## Mean nearest-neighbour distances for a set of crystals that contain silver

For 12 crystals that contain silver, the mean nearest-neighbour distances were calculated with PBEsol, using VASP 6.6.1, and are given in the following table. Mean atomic masses are included for reference. They are fixed by the formula and are not calculated quantities.

```
crystal        structure  mean nearest-neighbour distance (Å)  mean atomic mass (u)
AgRe2               Fmmm                                 2.61                160.10
AgAuSb3               C2                                 2.77                134.02
In2Cu2Ag2Au3        P3m1                                 2.70                129.26
Co2Cu3AgBi2          R3m                                 2.51                104.29
Ag2PdBr4          P4/mmm                                 2.59                 91.68
Ga3Ag2Sn            C2/m                                 2.85                 90.60
CuAg                Pmma                                 2.64                 85.71
HfAg2PbO4          P-3m1                                 2.09                 83.18
ScAgTeS       I2_12_12_1                                 2.54                 78.12
NaAgH2S2              Pm                                 1.79                 32.83
Na2MnAgF6          Fm-3m                                 2.17                 32.28
AgC6              P6/mmm                                 1.69                 25.71
```

A larger mean nearest-neighbour distance goes, as a rule, with a higher mean atomic mass. Of Ga3Ag2Sn and AgRe2, it is Ga3Ag2Sn that has the larger mean nearest-neighbour distance (2.85 Å, against 2.61 Å for AgRe2). Its mean atomic mass, however, is lower: 90.60 u against 160.10 u. Likewise, CuAg has a larger mean nearest-neighbour distance than Co2Cu3AgBi2, at 2.64 Å compared with 2.51 Å, but the mean atomic mass of CuAg (85.71 u) is lower than that of Co2Cu3AgBi2 (104.29 u). Although the mean nearest-neighbour distance of AgRe2 (2.61 Å) is close to that of CuAg (2.64 Å), their mean atomic mass differs markedly: 160.10 u against 85.71 u. Whether each of these crystals can be synthesized is not decided by such calculations, and some are known only as computed structures.